## Crystals of space group R3 that contain oxygen compared by elastic constant C11 and elastic constant C33

This table holds elastic constant C11 and elastic constant C33 for 7 crystals of space group R3 that contain oxygen. The values come from SevenNet-0 calculations run in SevenNet 0.13.0.

| crystal | C11 (GPa) | C33 (GPa) |
|---|---|---|
| Li2NbPO6 | 127.1 | 97.7 |
| Li2Ta3NbAg2O12 | 170.2 | 187.6 |
| Mg2ZrSiO6 | 308.9 | 193.5 |
| ScAlBi2O6 | 206.6 | 153.1 |
| ScTiAlBiO6 | 218.8 | 193.3 |
| Mg2TiSiO6 | 319.9 | 278.2 |
| Mg2HfSiO6 | 323.0 | 221.7 |

- Of all entries, Mg2TiSiO6 has the highest elastic constant C33 (278.2 GPa) and Li2NbPO6 the lowest elastic constant C33 (97.7 GPa).
- Crystals with a higher elastic constant C11 mostly have a higher elastic constant C33 as well.
- Compare ScAlBi2O6 with Li2Ta3NbAg2O12. With 206.6 GPa, ScAlBi2O6 has a higher elastic constant C11 than Li2Ta3NbAg2O12 (170.2 GPa), and still its elastic constant C33 of 153.1 GPa is lower than that of Li2Ta3NbAg2O12, which is 187.6 GPa.
- Of the crystals in the table, 3 contain silicon. Their mean elastic constant C33 is 231.1 GPa, and that of the others is 157.9 GPa.

These results do not show that each crystal can be made. Some of them exist only on paper.